A survey of mean nearest-neighbour distance and work function in sheets that contain tantalum

All entries in the table below, the mean nearest-neighbour distance and work function of 7 sheets that contain tantalum, are results of calculations with PBE+D3(BJ) performed in VASP.

```
crystal,form,mean nearest-neighbour distance (Å),work function (eV)
Ta2PdSe2S4,single layer,2.44,5.49
Hf3TaSe8,single layer,2.64,4.98
Ta2WS6,2 layers,2.43,5.90
TaVSnS6,single layer,2.44,5.63
Ta2NiS5,2 layers,2.34,5.48
Hf2TaSe4S2,2 layers,2.57,5.03
TiTaSe2S2,2 layers,2.48,5.09
```

Crystals with a larger mean nearest-neighbour distance mostly show a smaller work function, even if a few do not follow this pattern. Compare TaVSnS6 with Ta2NiS5. Although TaVSnS6 has the larger mean nearest-neighbour distance (2.44 Å versus 2.34 Å), its work function of 5.63 eV is larger than that of Ta2NiS5, which is 5.48 eV.